Computed minimum optical phonon frequency, mean nearest-neighbour distance and maximum zone-centre phonon frequency without LO shift across crystals of space group P3m1 that contain sulfur

The following table gathers 6 crystals of space group P3m1 that contain sulfur, together with their minimum optical phonon frequency, mean nearest-neighbour distance and maximum zone-centre phonon frequency without LO shift as calculated at the r2SCAN+D3(BJ) level in GPAW.

| crystal | min. optical phonon at Γ (cm⁻¹) | mean nearest-neighbour distance (Å) | max. phonon at Γ, no LO shift (cm⁻¹) |
|---|---|---|---|
| ZnHg2Te2S | 12 | 2.6299 | 260 |
| In4Se3S | 20 | 2.6104 | 269 |
| ZnBeS2 | 114 | 2.1599 | 573 |
| W2Te2SeS | 23 | 2.5585 | 395 |
| Zn3HgSe2S2 | 27 | 2.3990 | 334 |
| Al4Se3S | 22 | 2.4117 | 475 |

- The mean nearest-neighbour distance ranges from 2.1599 Å for ZnBeS2 up to 2.6299 Å for ZnHg2Te2S.
- If you plot the mean nearest-neighbour distance against the minimum optical phonon frequency, most points follow a falling trend, so a higher minimum optical phonon frequency usually means a smaller mean nearest-neighbour distance.
- Contrary to this tendency, W2Te2SeS has a higher minimum optical phonon frequency than Al4Se3S (23 cm⁻¹ against 22 cm⁻¹), while its mean nearest-neighbour distance is larger (2.5585 Å against 2.4117 Å).